### Data set: films with (111) faces and their minimum direct gap and ionisation energy

This exercise uses calculated data for 12 films with (111) faces. The table gives minimum direct gap and ionisation energy, obtained with HSE06 in VASP. Before these calculations, all structures had been relaxed with PBE.

| crystal | crystal structure | film | minimum direct gap (eV) | ionisation energy (eV) |
|---|---|---|---|---|
| Ge(111) | diamond | 16.6 Å, H-capped | 0.8 | 4.739 |
| Si(111) | diamond | 6.3 Å, H-capped | 2.8 | 5.352 |
| Cu2O(111) | Pn-3m | 9.9 Å | 1.8 | 5.763 |
| MgTe2(111) | Pa-3 | 12.3 Å | 1.4 | 6.058 |
| Ag2O(111) | Pn-3m | 5.6 Å | 1.6 | 6.069 |
| Sr3H4Cl2(111) | – | 10 Å, Cl at the surface | 4.5 | 7.077 |
| Rb2SnBr6(111) | Fm-3m | 19.1 Å | 2.5 | 7.251 |
| Sr3H4Br2(111) | – | 10 Å, Br at the surface | 4.4 | 7.316 |
| PbF2(111) | fluorite | 3.5 Å | 5.7 | 7.924 |
| BaF2(111) | fluorite | 3.6 Å | 7.3 | 8.583 |
| SrF2(111) | – | 10 Å, F at the surface | 8.2 | 9.245 |
| Sr3Cl2F4(111) | – | 10 Å, Cl at the surface | 6.8 | 9.602 |

There is a general trend between the minimum direct gap and the ionisation energy. It is not strict, but a larger minimum direct gap mostly means a higher ionisation energy. Si(111) and Ag2O(111) run against this tendency. Although Si(111) has the larger minimum direct gap (2.8 eV, compared with 1.6 eV for Ag2O(111)), its ionisation energy of 5.352 eV is lower than the 6.069 eV of Ag2O(111).